# Crystals of two elements: calculated density and mean nearest-neighbour distance

This memo reports the density and mean nearest-neighbour distance of 9 crystals of two elements. All values were calculated with rSCAN using GPAW.

| crystal | density (g/cm³) | mean nearest-neighbour distance (Å) |
|---|---|---|
| InTe (rock salt) | 6.663 | 3.114 |
| LaP (rock salt) | 5.054 | 3.033 |
| ZrGa3 (I4/mmm) | 7.363 | 2.790 |
| ScRu (CsCl type) | 7.449 | 2.765 |
| KF (rock salt) | 2.608 | 2.645 |
| Ta3Ga2 (P4/mbm) | 13.726 | 2.564 |
| RuSi (WC type) | 8.074 | 2.462 |
| SiGe (P-3m1) | 3.909 | 2.399 |
| GeC (P6_3mc) | 5.896 | 1.977 |

The density ranges from 2.608 g/cm³ for KF to 13.726 g/cm³ for Ta3Ga2. Comparing mean nearest-neighbour distance with density across the table does not reveal a consistent trend.